## A table of distance to the site's neighbours and change in volume per atom for point defects in crystals that contain copper

Calculated distance to the site's neighbours and change in volume per atom are given for 11 point defects in crystals that contain copper, using PBEsol as implemented in the unnamed code.

```
crystal	crystal structure	defect	mean distance to neighbours (Å)	change in volume (%)
TiTaCo8Cu2	R3m	4.17% Au	2.450	2.09
Th8Cd3Cu	P422	Au-doped, cell of 24 atoms	2.818	-0.86
InCuSe2	I-42d	25% Ti	2.469	-2.14
Cu2ZnSnSe4	I-42m	12.5% Ge	2.463	-0.13
Cu2ZnSnS4	I-42m	Ge-doped, cell of 32 atoms	2.556	2.17
NiCu	R-3m	6.25% Li	2.493	0.25
NiCuS2	P3m1	Mn-doped, cell of 36 atoms	2.269	0.56
CuAg5Sn2	Pm	10% Au, +0.8% biaxial strain in the (001) plane	2.922	0.08
LaYCu2Sb4	P4mm	Ba-doped, cell of 32 atoms	3.370	1.50
V3Cu2	I4/mmm	Pd-doped, cell of 25 atoms	2.721	1.05
Ni2Cu2N	P4/mmm	12.5% Al	1.961	0.85
```

- The largest distance to the site's neighbours in the table belongs to Ba-doped LaYCu2Sb4 (3.370 Å), the smallest to Ni2Cu2N with 12.5% Al (1.961 Å).
- The tabulated values show no consistent link between change in volume per atom and distance to the site's neighbours.
- Among the 3 crystals that contain nickel, the mean distance to the site's neighbours is 2.241 Å. For all others it is 2.721 Å.